Distance to the site's neighbours and change in volume per atom of point defects in crystals that contain tin

This table lists 11 point defects in crystals that contain tin. For each one it gives the distance to the site's neighbours and change in volume per atom. All values were calculated with AM05 in VASP.

```
crystal     crystal structure                                              defect  mean distance to neighbours (Å)  change in volume (%)
LaSn3              Cu3Au type                          Sb-doped, cell of 32 atoms                            3.353                −0.017
Si3Ge3Sn2                P3m1  16.7% Al, −1.5% biaxial strain in the (0001) plane                            2.522                 1.222
Si4Ge7Sn                 P3m1                          As-doped, cell of 36 atoms                            2.530                 1.086
Au5Sn                     R32                          Re-doped, cell of 24 atoms                            2.842                −1.959
Si2GeSn                 P-4m2       25% Mg, +2% biaxial strain in the (001) plane                            2.597                 0.840
ThPdSn           half-Heusler                                              25% As                            2.875                −2.228
BaSn5                  P6/mmm                                              20% Ge                            2.960                −4.354
Ge2SnTeSe2               P3m1                                               25% P                            2.713                −5.124
SnC               zinc blende                                               25% B                            1.735               −17.148
SnTe                rock salt                          Bi-doped, cell of 32 atoms                            3.175                 0.386
Ge3Sn                    P3m1                                             11.1% P                            2.525                −1.351
```

Compare the change in volume per atom with the distance to the site's neighbours. There's no clear pattern in this table. For the distance to the site's neighbours, the two ends are Sb-doped LaSn3 at 3.353 Å and SnC with 25% B at 1.735 Å.